The table below lists 11 crystals that contain oxygen with their density, elastic constant C33 and transverse speed of sound, all calculated with PET-OMAD-S in UPET.

| crystal | density (g/cm³) | C33 (GPa) | transverse speed of sound (km/s) |
|---|---|---|---|
| KCuO (I4/mmm) | 3.412 | 59.0 | 2.2 |
| Mg2Pt3O8 (P6_3mc) | 8.590 | 134.1 | 2.6 |
| La2SO2 (P-3m1) | 5.790 | 149.8 | 2.7 |
| WO3 (P4/nmm) | 6.918 | 213.8 | 3.7 |
| TiZnO3 (R-3) | 5.233 | 242.8 | 3.2 |
| Zn2GaIn3O8 (R-3m) | 6.575 | 259.4 | 3.1 |
| Ti2O3 (R-3c) | 4.699 | 296.3 | 3.4 |
| InCuO2 (P6_3/mmc) | 6.395 | 331.8 | 2.2 |
| MgSiO3 (R-3) | 3.768 | 346.5 | 5.8 |
| CuScO2 (P6_3/mmc) | 4.648 | 378.6 | 2.6 |
| GaCuO2 (R-3m) | 6.289 | 487.4 | 3.0 |

Among these crystals, Mg2Pt3O8 has the highest density, at 8.590 g/cm³, and KCuO the lowest density, at 3.412 g/cm³. We find no clear connection between the density and the elastic constant C33 in these crystals.